Elastic constant C11 and mean nearest-neighbour distance for a set of crystals with the rock-salt structure that contain tellurium

Below are the elastic constant C11 and mean nearest-neighbour distance of 13 crystals with the rock-salt structure that contain tellurium. The values come from MACE-MPA-0 calculations done in MACE, not from measurement.

| crystal | C11 (GPa) | mean nearest-neighbour distance (Å) |
|---|---|---|
| NdTe | 145.97 | 3.179 |
| GeTe | 143.24 | 3.004 |
| AsTe | 142.46 | 2.957 |
| BiTe | 106.13 | 3.252 |
| SnTe | 97.22 | 3.199 |
| EuTe | 94.81 | 3.263 |
| AlTe | 93.25 | 2.939 |
| PbTe | 91.38 | 3.283 |
| GaTe | 89.06 | 2.961 |
| ZnTe | 80.14 | 2.880 |
| CdTe | 75.06 | 3.072 |
| BaTe | 72.75 | 3.541 |
| InTe | 66.45 | 3.148 |

The mean nearest-neighbour distance ranges from 2.880 Å for ZnTe to 3.541 Å for BaTe. We see no clear connection between the elastic constant C11 and the mean nearest-neighbour distance among these crystals. The series AlTe 2.939 Å, GaTe 2.961 Å, InTe 3.148 Å replaces one element by the next heavier member of its group, and the mean nearest-neighbour distance grows each time.